The table below contains 6 crystals of three elements, together with their Fermi velocities as calculated in Quantum ESPRESSO 7.5 with PBE+D3. The structures entering these calculations were taken from an earlier relaxation with PBEsol. The column of mean atomic mass requires no calculation, as it is determined by the formula.

| crystal | mean Fermi velocity (×10⁵ m/s) | mean atomic mass (u) |
|---|---|---|
| In2AsN (P3m1) | 3.6 | 79.64 |
| AgInTe2 (R-3m) | 6.4 | 119.47 |
| ZnCuS2 (C2/m) | 5.7 | 48.26 |
| LiInTe2 (R-3m) | 3.8 | 94.24 |
| SiPbSb2 (R3m) | 6.5 | 119.70 |
| InAuTe2 (R-3m) | 7.9 | 141.75 |

The highest Fermi velocity in the table belongs to InAuTe2, at 7.9 ×10⁵ m/s, and the lowest to In2AsN, at 3.6 ×10⁵ m/s. The mean atomic mass broadly follows the Fermi velocity: where the Fermi velocity is higher, the mean atomic mass is mostly higher too. The tendency does not hold for every pair. For ZnCuS2, the Fermi velocity is higher than for In2AsN (5.7 ×10⁵ m/s and 3.6 ×10⁵ m/s), but the mean atomic mass is lower (48.26 u and 79.64 u).